# Calculated mean nearest-neighbour distance and density for crystals of space group C2 that contain sulfur

Using UPET 0.3.1 with PET-OMat-S, we computed the mean nearest-neighbour distance and density of 7 crystals of space group C2 that contain sulfur. The results are listed in the table. Unlike the other columns, the mean atomic mass did not come from the calculations, since it follows from the formula alone.

```
crystal     mean atomic mass (u)  mean nearest-neighbour distance (Å)  density (g/cm³)
Zn5Te2S3                      68                                 2.43              4.8
MgIn2Se2S2                    68                                 2.53              4.0
MgGa2Se2S2                    55                                 2.38              3.7
MgAl2Se2S2                    43                                 2.35              2.9
NaFeP2S7                      33                                 2.16              2.2
Na6TeSCl2                     37                                 2.74              2.1
Na6HS2Cl                      24                                 2.49              1.5
```

Zn5Te2S3 had the highest density of all the crystals, 4.8 g/cm³, whereas the density of Na6HS2Cl was the lowest, 1.5 g/cm³. I found that a higher density usually went together with a higher mean atomic mass. This did not hold for NaFeP2S7 and Na6TeSCl2. The density of NaFeP2S7 was higher, 2.2 g/cm³ against 2.1 g/cm³, yet its mean atomic mass was lower, 33 u against 37 u. Na6TeSCl2 was the less dense of the two despite its heavier atoms. This was because its volume per atom, 29.041 Å³, was larger than that of NaFeP2S7, 24.615 Å³. Splitting the table into the 3 crystals that contain sodium and the rest gave a mean density of 1.9 g/cm³ for the first group and 3.9 g/cm³ for the second.